# Table of band gap, ionisation energy and mean nearest-neighbour distance for sheets that contain bismuth

My calculations with optB88-vdW in CP2K gave the band gap, ionisation energy and mean nearest-neighbour distance of the 8 sheets that contain bismuth shown in the table.

| crystal | form | band gap (eV) | ionisation energy (eV) | mean nearest-neighbour distance (Å) |
|---|---|---|---|---|
| PbBi2Te4 | 2 layers | 0.7 | 5.32 | 3.199 |
| Bi2Se3 | single layer | 0.9 | 6.16 | 2.949 |
| Bi5SbSe9 | single layer | 0.8 | 6.00 | 2.913 |
| BiSbBr6 | single layer | 2.6 | 7.26 | 2.883 |
| BiSb5Se9 | single layer | 0.7 | 5.75 | 2.882 |
| Bi2Sb4Se9 | single layer | 0.7 | 5.78 | 2.881 |
| BiSb3Se6 | single layer | 0.7 | 5.93 | 2.856 |
| SrBiS2F | single layer | 0.9 | 5.44 | 2.578 |

I found the largest mean nearest-neighbour distance for PbBi2Te4, at 3.199 Å, while the smallest belongs to SrBiS2F, at 2.578 Å. The mean nearest-neighbour distance and the ionisation energy do not seem to be related in any clear way here. The mean nearest-neighbour distance is almost equal for BiSbBr6 (2.883 Å) and BiSb5Se9 (2.882 Å). Their ionisation energy, however, differs clearly: 7.26 eV for BiSbBr6 and 5.75 eV for BiSb5Se9.